## Calculated ionisation energy and band gap of films with (11-20) faces

For 7 films with (11-20) faces, the ionisation energy and band gap were calculated with revPBE+D3(BJ) using CP2K 2026.2, and the results are collected in the following table. The crystal structures were not relaxed with the method used for the properties but, in a preceding step, with PBEsol.

<table>
<tr><th>crystal</th><th>crystal structure</th><th>film</th><th>ionisation energy (eV)</th><th>band gap (eV)</th></tr>
<tr><td>MgO(11-20)</td><td>wurtzite</td><td>9.9 Å</td><td>5.356</td><td>3.108</td></tr>
<tr><td>CdTe(11-20)</td><td>wurtzite</td><td>9.2 Å</td><td>5.305</td><td>1.958</td></tr>
<tr><td>ZnSiN2(11-20)</td><td>P3m1</td><td>7.6 Å</td><td>5.066</td><td>1.152</td></tr>
<tr><td>AlCuTe2(11-20)</td><td>P3m1</td><td>8.5 Å</td><td>5.061</td><td>0.936</td></tr>
<tr><td>NaBiS2(11-20)</td><td>R-3m</td><td>16.1 Å</td><td>4.689</td><td>1.551</td></tr>
<tr><td>Li2SnN2(11-20)</td><td>P-3m1</td><td>8.1 Å</td><td>4.124</td><td>0.627</td></tr>
<tr><td>LaLuCO(11-20)</td><td>R3m</td><td>5.3 Å</td><td>2.342</td><td>0.231</td></tr>
</table>

Among all entries, the highest ionisation energy is found for MgO(11-20) and the lowest ionisation energy for LaLuCO(11-20), with values of 5.356 eV and 2.342 eV respectively. The band gap and the ionisation energy broadly rise together. Where the band gap is larger, the ionisation energy is usually higher too. A counterexample is provided by NaBiS2(11-20), whose band gap of 1.551 eV is larger than the 1.152 eV of ZnSiN2(11-20), while its ionisation energy of 4.689 eV is lower than that of ZnSiN2(11-20), which is 5.066 eV.